## Crystals that contain oxygen and their calculated minimum direct gap, Young's modulus, density and elastic constant C44

Calculations with r2SCAN in the unnamed plane-wave code give the minimum direct gap, Young's modulus, density and elastic constant C44 for the 16 crystals that contain oxygen in the table below.

```
crystal              minimum direct gap (eV)  Young's modulus (GPa)  density (g/cm³)  C44 (GPa)
BaSrHfTiO6 (P4/nmm)                     2.24                  279.4              6.8      106.1
Ba3ZrHf2O9 (P4/mmm)                     4.04                  263.6              7.6       96.2
ZrO2 (P4_2/mnm)                         4.13                  256.4              5.3       99.3
LiCoO2 (R-3m)                           1.96                  254.2              5.1       67.4
Ba2TiPbO6 (P4mm)                        1.95                  193.6              7.2       79.5
In2CdO4 (spinel)                        1.63                  128.8              6.9       64.1
ScAuO2 (R-3m)                           2.28                  121.1              8.2       18.0
SiGeO4 (F-43m)                          5.13                  119.0              2.4       67.0
YCd4PO4 (P4/mmm)                        0.61                  106.1              6.4       32.6
CaWO4 (I4_1/a)                          4.60                  100.3              6.1       34.1
SiO2 (I-42d)                            6.57                   66.8              2.2       23.2
LaAgO2 (R-3m)                           3.46                   64.5              6.0        7.7
RbKSn2O3 (R-3m)                         1.41                   56.9              4.3       17.2
GeO2 (I-42d)                            4.81                   46.4              3.6       19.1
CsLiCrO4 (F-43m)                        3.30                   39.1              3.2       20.7
K2O (antifluorite)                      2.77                   38.6              2.4        9.9
```

On the whole, the Young's modulus is higher where the elastic constant C44 is higher, although this is a tendency and not a strict rule. CaWO4 and ScAuO2 go against the tendency. Although the elastic constant C44 of CaWO4 is higher (34.1 GPa versus 18.0 GPa), its Young's modulus is lower than that of ScAuO2 (100.3 GPa versus 121.1 GPa).